VASP calculations at the r2SCAN0 level supplied the band gaps of the 10 crystals of space group Cm collected here. These calculations start from structures that had already been relaxed with PBE. Unlike the other columns, the mean atomic mass comes straight from the formula rather than from the calculations.

| crystal | mean atomic mass (u) | band gap (eV) |
|---|---|---|
| CdHg3Te2SeS | 135.1 | 1.025 |
| Al2GaSb3 | 81.5 | 2.093 |
| Cd5Te3Se2 | 110.3 | 2.134 |
| ZnCdO2 | 52.4 | 2.423 |
| Al2In3As2P3 | 64.1 | 2.488 |
| Cu2AgTeS3Cl | 61.8 | 2.676 |
| Zn5Te3Se2 | 86.8 | 2.807 |
| YAlGaN3 | 37.9 | 4.624 |
| BaSrHfTiO6 | 54.7 | 4.976 |
| Sc3InO6 | 34.6 | 6.223 |

Of all the crystals listed, Sc3InO6 has the largest band gap (6.223 eV) and CdHg3Te2SeS the smallest band gap (1.025 eV). Crystals with a larger band gap tend to have a lower mean atomic mass.

Zn5Te3Se2 and ZnCdO2 do not fit the pattern. The band gap of Zn5Te3Se2, 2.807 eV, is larger than that of ZnCdO2, 2.423 eV, but its mean atomic mass is higher: 86.8 u versus 52.4 u. Among the 3 crystals that contain oxygen, the mean band gap is 4.541 eV, compared with 2.550 eV among the others.